# A table of density, effective electron mass and minimum direct gap for crystals that contain lanthanum

The table below collects the density, effective electron mass and minimum direct gap for 8 crystals that contain lanthanum, computed with PBEsol in VASP.

```
crystal    structure  density (g/cm³)  electron mass (mₑ)  minimum direct gap (eV)
LaLuIn2O6        R32            7.889                 0.4                     2.70
LaYSc2O6       I-42m            5.471                 1.0                     3.23
La4S3O3         P2/m            5.503                 0.8                     1.21
LaMgScO4        Aem2            5.173                 1.1                     3.55
LaSc2SbO6        R32            5.762                 0.5                     1.11
LaMgInO4        I4mm            6.477                 0.3                     1.59
LaYSc2O6       P-3m1            4.892                 0.9                     3.24
LaScAu2O4       C2/m            8.222                 0.4                     2.32
```

Nothing in the table has a density above that of LaScAu2O4, 8.222 g/cm³, or below that of LaYSc2O6 (P-3m1), 4.892 g/cm³. On the whole, effective electron mass and density pull in opposite directions, in the sense that crystals whose effective electron mass is larger mostly have a lower density. Take LaScAu2O4 and LaMgInO4, though. The effective electron mass of LaScAu2O4 is larger, 0.4 mₑ to 0.3 mₑ, but its density, at 8.222 g/cm³, is higher than the 6.477 g/cm³ of LaMgInO4.